Using MACE-MPA-0 in MACE, we calculated the bulk modulus, formation energy and Young's modulus of 16 crystals that contain gallium, and the results are collected in the table below.

| crystal | structure | bulk modulus (GPa) | formation energy (eV/atom) | Young's modulus (GPa) |
|---|---|---|---|---|
| Lu2AlGaO6 | C2/m | 177 | −3.092 | 215.86 |
| GdGaO3 | R3c | 121 | −2.775 | 153.62 |
| YSc2GaN4 | P4/mmm | 179 | −1.315 | 272.25 |
| Sc3GaIn2N6 | Cm | 124 | −0.896 | 130.40 |
| Ti6AlGaC2 | P4/mmm | 159 | −0.636 | 224.29 |
| Zr3TiAl3Ga | Pm | 108 | −0.434 | 146.23 |
| AlGa2In2As5 | C2 | 59 | −0.317 | 67.67 |
| Mn2GaPt | Pmmm | 129 | −0.296 | 163.49 |
| Ga5In3SbAsP6 | Cm | 67 | −0.284 | 85.69 |
| GaIn4P5 | R3m | 68 | −0.249 | 77.59 |
| Ga2In3SbAs4 | Imm2 | 51 | −0.232 | 58.84 |
| AlGaIn2Sb3As | Amm2 | 47 | −0.168 | 55.37 |
| GaIn5Sb3As3 | Cm | 45 | −0.166 | 50.67 |
| AlGaBAs3 | C222_1 | 75 | −0.143 | 95.22 |
| Ga5Sb2AsN2 | C2 | 58 | −0.091 | 65.95 |
| GaNi3Hg2 | P4/mmm | 118 | 0.007 | 99.58 |

On the whole, crystals with a higher formation energy have a lower Young's modulus, though the rule is not strict. One pair that breaks the pattern is GaNi3Hg2 and Ga2In3SbAs4. Although GaNi3Hg2 has a higher formation energy (0.007 eV/atom, compared with −0.232 eV/atom for Ga2In3SbAs4), its Young's modulus is higher (99.58 GPa, compared with 58.84 GPa).